Exercise: comparing band gap, mean nearest-neighbour distance, work function and surface energy across films that contain gallium

Here are 7 films that contain gallium together with their band gap, mean nearest-neighbour distance, work function and surface energy. These values are calculated, not measured: the method is PBEsol, and the program is VASP.

```
crystal	crystal structure	film	band gap (eV)	mean nearest-neighbour distance (Å)	work function (eV)	surface energy (J/m²)
GaInBi2(001)	P-4m2	19.2 Å	0.000	3.00	4.321	0.30
GaInTe2(11-20)	R-3m	8.5 Å	0.000	2.79	4.600	0.31
Li2GaPTe(110)	P4/mmm	5.0 Å	0.000	2.53	4.996	0.38
GaIn2Sb2As(010)	Imm2	13.3 Å	0.000	2.62	4.483	0.47
LaGaSb2(110)	C222_1	8.5 Å	0.000	2.85	4.482	0.94
GaN(001)	rock salt	6.3 Å	0.000	2.09	4.698	1.06
Ga2InN3(10-10)	P-3m1	5.3 Å	0.000	1.93	3.712	2.06
```

Here the two properties run against each other: where the surface energy is higher, the mean nearest-neighbour distance is usually smaller. Compare LaGaSb2(110) and Li2GaPTe(110). LaGaSb2(110) has the higher surface energy, 0.94 J/m² against 0.38 J/m². But its mean nearest-neighbour distance, 2.85 Å, is larger than the 2.53 Å of Li2GaPTe(110). The largest mean nearest-neighbour distance in the table belongs to GaInBi2(001) (3.00 Å). The smallest belongs to Ga2InN3(10-10) (1.93 Å).